## Calculated shear modulus, elastic constant C13, elastic constant C12 and band gap for crystals of space group I4/mmm that contain fluorine

Below you'll find the shear modulus, elastic constant C13, elastic constant C12 and band gap of 7 crystals of space group I4/mmm that contain fluorine. Everything was calculated in the unnamed code at the PBEsol level. As a rule, PBEsol underestimates band gaps relative to measured values. Keep in mind that some of these crystals exist only on paper, and calculations of this kind can't say whether every one of them can be made.

| crystal | shear modulus (GPa) | C13 (GPa) | C12 (GPa) | band gap (eV) |
|---|---|---|---|---|
| K2Na3F5 | 22.2 | 16.82 | 31 | 5.83 |
| Rb2AgPdF6 | 17.9 | 31.72 | 50 | 0.00 |
| NaLi4F5 | 42.9 | 36.17 | 30 | 7.82 |
| Sr2Ti2P2OF2 | 49.1 | 44.95 | 82 | 0.00 |
| Ba2Fe2Se2OF2 | 34.6 | 45.86 | 68 | 0.00 |
| Li4CuF5 | 20.5 | 46.29 | 66 | 0.00 |
| Ba3In2O5F2 | 37.0 | 64.81 | 89 | 1.83 |

In most cases, a crystal with a higher elastic constant C13 also has a higher elastic constant C12. One exception is Li4CuF5 against Sr2Ti2P2OF2: Li4CuF5 has the higher elastic constant C13 (46.29 GPa versus 44.95 GPa), but its elastic constant C12 is lower, 66 GPa versus 82 GPa.

The highest elastic constant C12 in the table belongs to Ba3In2O5F2, at 89 GPa, and the lowest to NaLi4F5, at 30 GPa. If you split off the 3 crystals that contain oxygen, their average elastic constant C12 is 80 GPa, compared with 44 GPa for the others.